Calculated values of formation energy, minimum direct gap, volume per atom and density for a set of crystals that contain sulfur

Each row below is one of 9 crystals that contain sulfur, with its formation energy, minimum direct gap, volume per atom and density as calculated by the unnamed code using r2SCAN.

| crystal | structure | formation energy (eV/atom) | minimum direct gap (eV) | volume per atom (Å³) | density (g/cm³) |
|---|---|---|---|---|---|
| InAgS2 | Pna2_1 | -0.5945 | 0.97 | 24.65 | 4.830 |
| SrS | rock salt | -2.4879 | 3.40 | 27.58 | 3.602 |
| Zn3SeS2 | Imm2 | -0.9413 | 2.31 | 20.57 | 4.564 |
| Mg3ZnS4 | Cmmm | -1.4326 | 2.01 | 17.28 | 3.202 |
| Cd5Te2SeS2 | R3m | -0.6674 | 0.45 | 29.83 | 5.346 |
| CsAg3S2 | C2/m | -0.5258 | 0.77 | 24.45 | 5.894 |
| Mg3Hg3SeS5 | P3m1 | -0.9223 | 0.50 | 24.90 | 5.080 |
| HfSO5 | Pnma | -2.4282 | 4.82 | 15.84 | 4.351 |
| Li2ZnSiSe2S2 | C2 | -1.0658 | 2.85 | 20.66 | 3.310 |

Crystals with a higher density tend to have a higher formation energy as well, though not in every case. The trend does not hold for SrS and Mg3ZnS4. SrS has a higher density than Mg3ZnS4 (3.602 g/cm³ and 3.202 g/cm³). Its formation energy of -2.4879 eV/atom is still lower than the -1.4326 eV/atom of Mg3ZnS4.